Point defects in crystals that contain germanium: change in volume per atom and distance to the site's neighbours

We worked through 7 point defects in crystals that contain germanium in VASP, computing the change in volume per atom and distance to the site's neighbours of each with PW91, and the results went into the table below.

| crystal | crystal structure | defect | change in volume (%) | mean distance to neighbours (Å) |
|---|---|---|---|---|
| Ge | P6_3/mmc | Sb-doped, cell of 36 atoms | 1.608 | 2.6938 |
| SiGe5Sn2 | P3m1 | Sb-doped, cell of 32 atoms | 0.463 | 2.6821 |
| Cu3Ge | P-6m2 | 16.7% Fe | -0.105 | 2.6506 |
| Ge7Sn | P3m1 | In-doped, cell of 32 atoms | -0.266 | 2.6283 |
| Si4Ge7Sn | Cm | 25% P | 0.223 | 2.4391 |
| SiGe | R3m | 12.5% P, +0.5% biaxial strain in the (0001) plane | -0.007 | 2.3992 |
| Si7Ge | P-43m | P-doped, cell of 32 atoms | -1.220 | 2.3528 |

- The largest change in volume per atom in the table belonged to Sb-doped Ge (1.608 %), and the smallest change in volume per atom belonged to P-doped Si7Ge (-1.220 %).
- On the whole, change in volume per atom and distance to the site's neighbours moved together here. Where the change in volume per atom was larger, the distance to the site's neighbours was mostly larger.
- Take Si4Ge7Sn with 25% P and Cu3Ge with 16.7% Fe. Si4Ge7Sn with 25% P had a larger change in volume per atom (0.223 % vs. -0.105 %) but a smaller distance to the site's neighbours (2.4391 Å vs. 2.6506 Å), which went against the trend.